## Table of mean nearest-neighbour distance and density: crystals that contain molybdenum

I computed the mean nearest-neighbour distance and density for 15 crystals that contain molybdenum with r2SCAN, using GPAW 26.7.0, and collect the results in the following table.

```
crystal             mean nearest-neighbour distance (Å)  density (g/cm³)
PtMo3 (Pm-3n)                                    2.5684           12.911
TaMo2N3 (R32)                                    2.1880           11.119
AlIrMo6 (Pm-3)                                   2.5323           10.798
AlMoSi (P3_212)                                  2.5789            5.883
TaWMo2N2 (P4mm)                                  2.1653           13.315
Tl2MoCl6 (Fm-3m)                                 2.6261            5.001
WMoO6 (P4/mmm)                                   1.8929            5.738
TaNbMoP3 (Amm2)                                  2.4938            8.302
TaMo (I4_1/amd)                                  2.7906           13.742
Mo2B (I4/mcm)                                    2.3756            9.231
W2Mo (I4/mmm)                                    2.7426           16.157
ZrMoSi4 (Cmme)                                   2.5966            5.522
Al4Ir2Ru2Mo (P3m1)                               2.4890            8.649
TaAl2W3Mo2 (C2)                                  2.5716           13.002
AlMo (P3m1)                                      2.7527            6.537
```

In this table I find no clear relation between the mean nearest-neighbour distance and the density. The mean nearest-neighbour distance is nearly the same for W2Mo and AlMo (2.7426 Å and 2.7527 Å), yet their densities differ clearly: 16.157 g/cm³ and 6.537 g/cm³. A calculation of this type does not tell me whether a crystal can be made, and some of those listed exist only on paper.